## Table of elastic constant C12, band gap and longitudinal speed of sound for crystals of space group Fm-3m

For 15 crystals of space group Fm-3m, elastic constant C12, band gap and longitudinal speed of sound were computed at the PBE level with VASP 6.6.1, as listed below.

| crystal | C12 (GPa) | band gap (eV) | longitudinal speed of sound (km/s) |
|---|---|---|---|
| BaNb2PbO6 | 106 | 0.000 | 5.83 |
| Mg7Nb | 41 | 0.000 | 5.91 |
| PrMg3 | 29 | 0.000 | 4.66 |
| Fe3Si | 181 | 0.000 | 6.81 |
| CaV2O6 | 93 | 0.000 | 9.31 |
| Li3As | 30 | 1.173 | 5.46 |
| Cs2SnBr6 | 6 | 1.455 | 1.81 |
| Li3P | 34 | 1.519 | 7.60 |
| Ba2BiSbO6 | 63 | 1.627 | 5.26 |
| Cs2NiF6 | 12 | 1.692 | 2.54 |
| Rb2TaNbO6 | 81 | 1.695 | 7.12 |
| BaCaTi2O6 | 102 | 1.774 | 7.94 |
| Ca2OsH6 | 27 | 2.664 | 4.87 |
| Na6CdCl8 | 11 | 4.106 | 3.86 |
| Cs2GaTlF6 | 21 | 4.759 | 3.11 |

Fe3Si has the highest elastic constant C12 in the table, 181 GPa, and Cs2SnBr6 the lowest, 6 GPa. As a rule, the entries with higher elastic constants C12 also show higher longitudinal speeds of sound.

The trend breaks for BaNb2PbO6 and Li3P. Although the elastic constant C12 of BaNb2PbO6 is higher, at 106 GPa against 34 GPa, its longitudinal speed of sound of 5.83 km/s is lower than the 7.60 km/s of Li3P. Likewise, Fe3Si has a higher elastic constant C12 than CaV2O6, with 181 GPa against 93 GPa, but a lower longitudinal speed of sound, with 6.81 km/s against 9.31 km/s. For the remaining entries the mean elastic constant C12 is 66 GPa, against 13 GPa for the 3 that contain caesium.

Whether every crystal here can actually be made is not settled by these calculations, and some are known only on paper.